Calculated density and volume per atom of crystals with the zinc-blende structure

For 7 crystals with the zinc-blende structure, density and volume per atom were calculated with vdW-DF-cx using VASP. The results are given below. Mean atomic masses are derived from the formulas, not from the calculations.

| crystal | density (g/cm³) | mean atomic mass (u) | volume per atom (Å³) |
|---|---|---|---|
| HgTe | 7.8 | 164.09 | 35.1 |
| HgSe | 7.9 | 139.78 | 29.4 |
| HgS | 7.5 | 116.33 | 25.9 |
| SmS | 4.7 | 91.21 | 32.4 |
| BeTe | 5.0 | 68.31 | 22.5 |
| GaF | 3.4 | 44.36 | 21.8 |
| BAs | 5.2 | 42.87 | 13.8 |

HgTe has the largest volume per atom, at 35.1 Å³. BAs has the smallest, at 13.8 Å³. The data show a tendency for mean atomic mass to increase with volume per atom: entries with a larger volume per atom mostly have a higher mean atomic mass. SmS and HgSe do not follow this tendency. SmS has the larger volume per atom (32.4 Å³ against 29.4 Å³), but its mean atomic mass is lower (91.21 u against 139.78 u). Along the series HgS 25.9 Å³, HgSe 29.4 Å³, HgTe 35.1 Å³, where one element moves down its group, the volume per atom rises at each step. Separating the 3 crystals that contain mercury from the others gives mean volumes per atom of 30.1 Å³ and 22.6 Å³, respectively.